## Crystals of space group P-6m2: computed shear modulus and elastic constant C13

The table lists shear modulus and elastic constant C13 for 9 crystals of space group P-6m2, calculated at the PET-OMat-S level with UPET.

```
crystal     shear modulus (GPa)  C13 (GPa)
Eu3BiP                     5.30      13.48
MgZrHg6                    8.56      43.77
Cu2AgSb                   10.33      66.87
La2AlGaNi8                53.09      81.63
Co9Mo                     80.90     104.05
Cr4AlGeC2                 96.22     123.27
Ti6CrGeC4                104.44     114.17
ZrNb4C2N3                132.40     126.57
TiTa2Nb2N5               205.83     139.18
```

- The shear modulus of TiTa2Nb2N5, 205.83 GPa, is the highest shear modulus listed, while that of Eu3BiP, 5.30 GPa, is the lowest shear modulus.
- Where the elastic constant C13 is higher, the shear modulus is mostly higher too.
- Cr4AlGeC2 and Ti6CrGeC4 go against this tendency: Cr4AlGeC2 has the higher elastic constant C13 (123.27 GPa against 114.17 GPa), yet its shear modulus is lower (96.22 GPa against 104.44 GPa).

Not every crystal listed here has necessarily been made. Some are known only from calculations, which cannot show whether synthesis is possible.